# Crystals of space group Imma: band gap on the k-point mesh and maximum atomic spin moment

For 9 crystals of space group Imma we calculated the band gap on the k-point mesh and maximum atomic spin moment with r2SCAN in VASP, and the results are gathered in the table below. These calculations start from structures that had already been relaxed with PBE+U. A gap below 0.1 eV counts as zero.

| crystal | gap on the k-point mesh (eV) | max. spin moment of an atom (μB) |
|---|---|---|
| Fe2MoO4 | 0.00 | 3.8 |
| LiZrVO4 | 0.36 | 1.8 |
| V2SeO4F2 | 0.58 | 1.9 |
| VCdAg2F7 | 0.83 | 1.9 |
| CsCdNiF6 | 0.84 | 2.2 |
| MnFeNiO4 | 0.00 | 3.9 |
| TiInFeO4 | 0.00 | 3.7 |
| La2MnSbO7 | 0.00 | 3.8 |
| KCoPdF5 | 0.66 | 2.8 |

Sorting the table by band gap on the k-point mesh shows the maximum atomic spin moment mostly falling, so crystals with a larger band gap on the k-point mesh usually have a smaller maximum atomic spin moment. The tendency does not hold for CsCdNiF6 and LiZrVO4. Although the band gap on the k-point mesh of CsCdNiF6 is larger (0.84 eV against 0.36 eV), its maximum atomic spin moment is larger than that of LiZrVO4 (2.2 μB against 1.8 μB).